## Table of mean nearest-neighbour distance and surface energy for films that contain arsenic

The table below lists the mean nearest-neighbour distance and surface energy of 8 films that contain arsenic, calculated with PET-OMat-S in UPET.

| crystal | crystal structure | film | mean nearest-neighbour distance (Å) | surface energy (J/m²) |
|---|---|---|---|---|
| AlGeAsSe(110) | P4/mmm | 11.0 Å | 2.591 | 0.208 |
| CuAgAs2Te2(100) | Pmn2_1 | 8.7 Å | 2.513 | 0.247 |
| Al2BAs3(11-20) | P3m1 | 3.8 Å | 2.211 | 0.430 |
| Al2GaAs3(100) | I-4m2 | 4.0 Å | 2.423 | 0.533 |
| LiMgAs(110) | half-Heusler | 8.8 Å | 2.626 | 0.634 |
| CaLiAs(10-10) | P-62m | 6.2 Å | 2.737 | 0.882 |
| FeMoAs2(100) | Pmn2_1 | 6.7 Å | 2.403 | 1.323 |
| CaFe2AsP(100) | I4mm | 5.8 Å | 2.382 | 1.444 |

With 1.444 J/m², the surface energy of CaFe2AsP(100) is the highest in this table. The surface energy of AlGeAsSe(110), 0.208 J/m², is the lowest. The mean nearest-neighbour distance does not follow the surface energy in any clear way here. Averaged over the 3 crystals that contain aluminium, the surface energy comes to 0.390 J/m². The other crystals average 0.906 J/m².